The volume per atom and density of selected crystals of two elements, as calculated

What follows is a table of volume per atom and density for 9 crystals of two elements, computed with VASP 6.6.1 at the AM05 level. The mean atomic mass in the table is not a result of the calculations but follows directly from the chemical formula.

| crystal | mean atomic mass (u) | volume per atom (Å³) | density (g/cm³) |
|---|---|---|---|
| AlN (wurtzite) | 20 | 10.45 | 3.26 |
| TiO (WC type) | 32 | 9.42 | 5.63 |
| TiO (P4/mmm) | 32 | 15.97 | 3.32 |
| BAs (zinc blende) | 43 | 13.60 | 5.23 |
| Cu3N (ReO3 type) | 51 | 13.42 | 6.33 |
| Mg3Sb2 (P-3m1) | 63 | 25.89 | 4.06 |
| ZnCu (P4/mmm) | 64 | 12.35 | 8.67 |
| TaN (NiAs type) | 97 | 10.56 | 15.33 |
| SrBi3 (Cu3Au type) | 179 | 31.18 | 9.51 |

A higher mean atomic mass mostly goes together with a higher density in this set, with some exceptions. Set against TiO (WC type), Mg3Sb2 breaks the pattern: with 63 u its mean atomic mass is higher than the 32 u of TiO (WC type), but with 4.06 g/cm³ its density is lower than the 5.63 g/cm³ of TiO (WC type).

Even with heavier atoms, Mg3Sb2 ends up less dense than TiO (WC type), because its volume per atom of 25.89 Å³ exceeds the 9.42 Å³ of TiO (WC type) by enough to compensate. Since density is simply mean atomic mass over volume per atom, nothing else is needed to explain this. Of all entries, TaN has the highest density, at 15.33 g/cm³, while AlN has the lowest density, at 3.26 g/cm³.